## Computed band gap and density of crystals of space group Cmmm that contain oxygen

Using VASP and r2SCAN, the band gap and density were calculated for 13 crystals of space group Cmmm that contain oxygen. The results are tabulated below. The mean atomic mass requires no calculation beyond the chemical formula of each crystal.

```json
[
  {"crystal": "ZrHf2Pb3O9", "mean atomic mass (u)": 80.9, "band gap (eV)": 2.9, "density (g/cm³)": 9.50},
  {"crystal": "LaTaO4", "mean atomic mass (u)": 64.0, "band gap (eV)": 2.8, "density (g/cm³)": 7.18},
  {"crystal": "ZnSn3O4", "mean atomic mass (u)": 60.7, "band gap (eV)": 0.0, "density (g/cm³)": 7.09},
  {"crystal": "TaInO4", "mean atomic mass (u)": 60.0, "band gap (eV)": 3.0, "density (g/cm³)": 8.02},
  {"crystal": "La3Sc2TiO9", "mean atomic mass (u)": 46.6, "band gap (eV)": 0.0, "density (g/cm³)": 5.91},
  {"crystal": "ZrSnO4", "mean atomic mass (u)": 45.7, "band gap (eV)": 2.8, "density (g/cm³)": 6.04},
  {"crystal": "NaSrSn2O6", "mean atomic mass (u)": 44.4, "band gap (eV)": 0.0, "density (g/cm³)": 5.61},
  {"crystal": "CaZnO2", "mean atomic mass (u)": 34.4, "band gap (eV)": 2.1, "density (g/cm³)": 3.76},
  {"crystal": "TiNbO4", "mean atomic mass (u)": 34.1, "band gap (eV)": 0.0, "density (g/cm³)": 5.09},
  {"crystal": "Mg3SnO4", "mean atomic mass (u)": 32.0, "band gap (eV)": 0.5, "density (g/cm³)": 4.74},
  {"crystal": "AlMoO4", "mean atomic mass (u)": 31.2, "band gap (eV)": 0.0, "density (g/cm³)": 5.25},
  {"crystal": "TiNbV2O8", "mean atomic mass (u)": 30.9, "band gap (eV)": 0.0, "density (g/cm³)": 4.85},
  {"crystal": "Ti3VO8", "mean atomic mass (u)": 26.9, "band gap (eV)": 0.3, "density (g/cm³)": 4.34}
]
```

The mean atomic masses and densities broadly follow each other: where the mean atomic mass is higher, the density is mostly higher too. One departure concerns CaZnO2 and AlMoO4. The mean atomic mass is 34.4 u for CaZnO2 and 31.2 u for AlMoO4, while the density is 3.76 g/cm³ and 5.25 g/cm³ respectively, so the density of CaZnO2 is lower despite the higher mean atomic mass.

In CaZnO2, the atoms are heavier than in AlMoO4, yet CaZnO2 is the less dense crystal. The reason is the volume per atom, 15.2 Å³ compared with 9.9 Å³, because density is obtained by dividing the mean atomic mass by the volume per atom. Of all entries, ZrHf2Pb3O9 shows the highest density (9.50 g/cm³). At the other end stands CaZnO2, with 3.76 g/cm³.